Below are the density of states near the Fermi level and net spin moment per atom for 8 crystals with the Heusler structure, calculated with LAK as implemented in VASP. The geometries used here come from an earlier relaxation with PBEsol.

```
crystal,DOS within 0.2 eV of the Fermi level (states/eV per atom),net moment per atom (μB)
TbGaAg2,0.30,1.5
MnCo2Ge,0.34,1.3
TiMnRh2,0.25,1.2
FeRu2Sn,0.44,1.1
LuMnRh2,0.35,1.1
MnCoSn2,1.03,1.1
MnRu2Si,0.52,0.8
MnW2Si,0.49,0.2
```

There is a general tendency for the density of states near the Fermi level to be lower where the net spin moment per atom is larger, with some exceptions. One pair that goes against the trend is MnCoSn2 and MnW2Si. The net spin moment per atom is 1.1 μB for MnCoSn2 and 0.2 μB for MnW2Si, while the density of states near the Fermi level is 1.03 states/eV per atom and 0.49 states/eV per atom, so the density of states near the Fermi level of MnCoSn2 is higher despite its larger net spin moment per atom. Looking at the density of states near the Fermi level, the extremes are MnCoSn2 at 1.03 states/eV per atom and TiMnRh2 at 0.25 states/eV per atom.